Calculations with PBEsol in VASP 6.6.1 gave surface energy, mean nearest-neighbour distance, density of states near the Fermi level and maximum atomic spin moment for 8 films with (100) faces that contain antimony, as tabulated below.

```
crystal        crystal structure   film  surface energy (J/m²)  mean nearest-neighbour distance (Å)  DOS within 0.2 eV of the Fermi level (states/eV per atom)  max. spin moment of an atom (μB)
PrSbTe(100)               P4/nmm  4.3 Å                    0.6                                 3.00                                                      2.211                              1.99
CeZnSbO(100)              P4/nmm  8.2 Å                    0.8                                 2.42                                                      1.548                              0.87
NaFe2Sb2(100)             I4/mmm  3.5 Å                    0.8                                 2.58                                                      0.494                              2.43
CeAgSb2(100)              P4/nmm  6.5 Å                    1.1                                 2.93                                                      1.615                              0.77
CoSb2O6(100)            P4_2/mnm  7.0 Å                    1.3                                 1.96                                                      0.297                              2.61
Cr2SbAs(100)              Pmn2_1  7.3 Å                    1.3                                 2.49                                                      0.730                              3.05
InCo2Sb(100)                P2_1  9.9 Å                    1.3                                 2.50                                                      1.048                              1.08
Co2Sb(100)                P4/nmm  9.3 Å                    1.6                                 2.44                                                      1.326                              1.53
```

PrSbTe(100) has the highest density of states near the Fermi level, 2.211 states/eV per atom, and CoSb2O6(100) the lowest, 0.297 states/eV per atom. In most pairs of crystals, the one with the larger maximum atomic spin moment has the lower density of states near the Fermi level. PrSbTe(100) and CeZnSbO(100) do not fit this pattern. Maximum atomic spin moment is larger for PrSbTe(100) (1.99 μB against 0.87 μB), while its density of states near the Fermi level is higher (2.211 states/eV per atom against 1.548 states/eV per atom).